Band gap and effective electron mass of crystals that contain tellurium

Below are the band gap and effective electron mass of 9 crystals that contain tellurium. We calculated them with mBJ, using VASP. The structures were relaxed beforehand with r2SCAN. One column is different: the mean atomic mass is taken from the formula, not from the calculations.

| crystal | structure | band gap (eV) | mean atomic mass (u) | electron mass (mₑ) |
|---|---|---|---|---|
| In4Te5S | Cm | 1.210 | 112.9 | 0.2 |
| NaLiY2Te4 | Cm | 1.304 | 89.8 | 0.5 |
| Cd5TeSe4 | I-4m2 | 1.662 | 100.6 | 0.2 |
| Zn3CdTe2Se2 | Pm | 1.829 | 90.2 | 0.2 |
| Zn4TeSeS2 | Pm | 2.052 | 66.5 | 0.3 |
| Zn3Te2S | Cmc2_1 | 2.790 | 80.6 | 0.2 |
| TiTeH2O6 | R-3 | 2.937 | 27.3 | 1.3 |
| Mg6TeSO12 | R-3 | 4.874 | 24.9 | 0.7 |
| SnTe2O6 | Pa-3 | 4.960 | 52.2 | 0.7 |

Here band gap and mean atomic mass mostly move in opposite directions. A larger band gap usually comes with a lower mean atomic mass. Cd5TeSe4 is an exception. Its band gap is larger than that of NaLiY2Te4 (1.662 eV against 1.304 eV). Yet its mean atomic mass is higher: 100.6 u against 89.8 u. The band gap ranges from 1.210 eV for In4Te5S to 4.960 eV for SnTe2O6. The mean band gap is 4.257 eV for the 3 crystals that contain oxygen, and 1.808 eV for the rest.